Crystals of space group Pmn2_1 that contain iodine: lattice parameter c, effective electron mass and lattice parameter b

Calculated values of lattice parameter c, effective electron mass and lattice parameter b are given for 9 crystals of space group Pmn2_1 that contain iodine. The calculations used PBE+D3(BJ) in VASP.

| crystal | c (Å) | electron mass (mₑ) | b (Å) |
|---|---|---|---|
| Bi2IClO2 | 9.2182 | 0.6 | 7.57 |
| Bi2S2ICl | 9.6776 | 0.4 | 8.36 |
| Sb2S2IBr | 9.8533 | 0.4 | 8.37 |
| As2SeSI2 | 10.0145 | 0.2 | 8.41 |
| Bi2Se2ICl | 10.1550 | 0.3 | 8.55 |
| BiSbS2I2 | 10.1871 | 0.3 | 8.43 |
| Sb2SeSI2 | 10.2512 | 0.3 | 8.55 |
| Sb2TeSI2 | 10.4529 | 0.3 | 8.78 |
| BiSbSe2I2 | 10.4863 | 0.3 | 8.63 |

Values of lattice parameter b range from 7.57 Å for Bi2IClO2 to 8.78 Å for Sb2TeSI2. On the whole, the lattice parameter b rises with the lattice parameter c. Compare BiSbS2I2 with Bi2Se2ICl: the lattice parameter c is 10.1871 Å against 10.1550 Å, so larger for BiSbS2I2, while the lattice parameter b of BiSbS2I2 is smaller, 8.43 Å against 8.55 Å.